### Calculated elastic constant C12, effective hole mass, elastic constant C11 and elastic constant C44 of crystals that contain aluminium

The table below gives the elastic constant C12, effective hole mass, elastic constant C11 and elastic constant C44 of 9 crystals that contain aluminium, as calculated with PBEsol in VASP.

| crystal | structure | C12 (GPa) | hole mass (mₑ) | C11 (GPa) | C44 (GPa) |
|---|---|---|---|---|---|
| ScAlGaN3 | I4mm | 51.4 | 0.31 | 446.41 | 195 |
| Al2CO | R-3m | 115.9 | 0.62 | 387.83 | 108 |
| LaLuAl2O6 | Fm-3m | 128.3 | 0.77 | 384.93 | 155 |
| Al2AgAuO4 | P-6m2 | 93.0 | 0.43 | 309.60 | 25 |
| Al3Ga2AsP4 | R3m | 52.5 | 0.31 | 155.09 | 41 |
| Al2Ga3InP6 | R3 | 54.1 | 0.30 | 146.42 | 37 |
| Al3In2P5 | R3m | 51.4 | 0.28 | 137.25 | 34 |
| Al2SbAs | P-4m2 | 26.2 | 0.19 | 112.83 | 42 |
| Al2HgTe4 | I-4 | 19.4 | 0.24 | 44.88 | 25 |

- The largest effective hole mass in the table belongs to LaLuAl2O6 (0.77 mₑ). The smallest is that of Al2SbAs (0.19 mₑ).
- The effective hole mass generally increases with the elastic constant C12. Where the elastic constant C12 is higher, the effective hole mass is for the most part larger too.
- An exception is found in Al2Ga3InP6 and ScAlGaN3. The elastic constant C12 of Al2Ga3InP6 is higher (54.1 GPa against 51.4 GPa), but its effective hole mass, at 0.30 mₑ, is smaller than that of ScAlGaN3, at 0.31 mₑ.
- The 3 crystals that contain oxygen have a mean effective hole mass of 0.61 mₑ, while the remaining crystals have a mean of 0.27 mₑ.